Mean nearest-neighbour distance and density of crystals of three elements

The table below lists the mean nearest-neighbour distance and density of 10 crystals of three elements, calculated with MACE-MPA-0 in MACE.

\begin{tabular}{lrrr}
\hline
crystal & structure & mean nearest-neighbour distance (Å) & density (g/cm³) \\
\hline
NaLi2Sb & Heusler & 2.9638 & 3.29 \\
Mg5CdTe6 & Pm & 2.8191 & 3.96 \\
InCuPt2 & P4/mmm & 2.7895 & 14.88 \\
Al2Cu3Rh3 & R-3m & 2.5638 & 8.44 \\
PdPtSi2 & Pmc2\_1 & 2.4414 & 9.91 \\
MgHgF3 & cubic perovskite & 2.1875 & 7.10 \\
ScInO3 & P-3m1 & 2.1465 & 5.69 \\
VAlC2 & P6\_3mc & 1.9140 & 3.59 \\
TaNbO5 & P1 & 1.8958 & 5.81 \\
In2BN3 & P3m1 & 1.8622 & 6.23 \\
\hline
\end{tabular}

Across the table, the mean nearest-neighbour distance does not follow the density in any obvious way. InCuPt2 has the highest density in the set, at 14.88 g/cm³, while the lowest density belongs to NaLi2Sb, at 3.29 g/cm³.